## Calculated values: density of states near the Fermi level and volume per atom of crystals that contain tellurium

For 12 crystals that contain tellurium, the density of states near the Fermi level and volume per atom were computed with PBEsol using VASP, and the results are given in the table.

| crystal | DOS within 0.2 eV of the Fermi level (states/eV per atom) | volume per atom (Å³) |
|---|---|---|
| Ni6SiTe2 (I4mm) | 0.58 | 13.8 |
| V2TeO2 (I4_1md) | 0.87 | 15.2 |
| Rh3Te2 (Cmcm) | 0.64 | 17.6 |
| LaTiTeO2 (P4/mmm) | 0.40 | 18.2 |
| Ni3Te4 (C2/m) | 0.56 | 19.6 |
| Au4TeSe5 (I4/m) | 0.41 | 20.7 |
| ZrTe (NiAs type) | 0.37 | 23.2 |
| LiGaTe2 (R-3m) | 0.37 | 23.9 |
| Cd5Te2Se3 (R-3m) | 0.27 | 24.3 |
| NaSc2AgTe4 (P4/mmm) | 0.27 | 25.6 |
| ZrWTe8 (P422) | 0.28 | 28.9 |
| RbMnTe2 (I-4m2) | 0.41 | 33.1 |

A larger volume per atom tends to go with a lower density of states near the Fermi level, although the relation is not strict. Compared with ZrTe, RbMnTe2 has a larger volume per atom (33.1 Å³ versus 23.2 Å³) but a higher density of states near the Fermi level (0.41 states/eV per atom versus 0.37 states/eV per atom), contrary to the general pattern.